# The surface energy, mean nearest-neighbour distance and work function of films with (110) faces that contain iridium

The following table gathers the surface energy, mean nearest-neighbour distance and work function of 11 films with (110) faces that contain iridium. All values come from calculations with r2SCAN, carried out in the unnamed plane-wave code.

| crystal | crystal structure | film | surface energy (J/m²) | mean nearest-neighbour distance (Å) | work function (eV) |
|---|---|---|---|---|---|
| IrO2(110) | I4_1/amd | 6.8 Å | 1.82 | 1.917 | 5.809 |
| ZnAlIr4B4(110) | C2/m | 11.3 Å | 2.51 | 2.172 | 4.849 |
| IrGeP(110) | Pmn2_1 | 10.1 Å | 1.38 | 2.327 | 4.914 |
| IrRuSi2(110) | P4/mmm | 19.0 Å | 0.54 | 2.479 | 4.839 |
| IrSnSe(110) | P2_1/c | 8.6 Å | 1.32 | 2.481 | 5.195 |
| Al2CoIr(110) | Heusler | 12.4 Å | 2.15 | 2.483 | 4.997 |
| Al2CuIr(110) | Cmme | 8.7 Å | 1.77 | 2.504 | 4.794 |
| IrRuSiGe(110) | P4mm | 4.1 Å | 1.51 | 2.519 | 4.997 |
| LaIrP(110) | I4_1md | 7.3 Å | 1.15 | 2.534 | 3.338 |
| In2Ir(110) | antifluorite | 8.9 Å | 1.08 | 2.697 | 4.350 |
| Sc2PtIr(110) | P4/mmm | 6.8 Å | 1.61 | 2.733 | 3.981 |

In most cases, a crystal with a larger mean nearest-neighbour distance has a smaller work function, though this should be read as a tendency rather than a strict rule. The tendency does not hold for IrRuSiGe(110) and IrRuSi2(110). With a larger mean nearest-neighbour distance (2.519 Å against 2.479 Å), IrRuSiGe(110) still has a larger work function (4.997 eV against 4.839 eV). With 2.504 Å and 2.534 Å, Al2CuIr(110) and LaIrP(110) hardly differ in mean nearest-neighbour distance, and yet the work function of Al2CuIr(110), 4.794 eV, is clearly distinct from that of LaIrP(110), 3.338 eV. In the table, IrO2(110) has the largest work function and LaIrP(110) the smallest, with values of 5.809 eV and 3.338 eV respectively.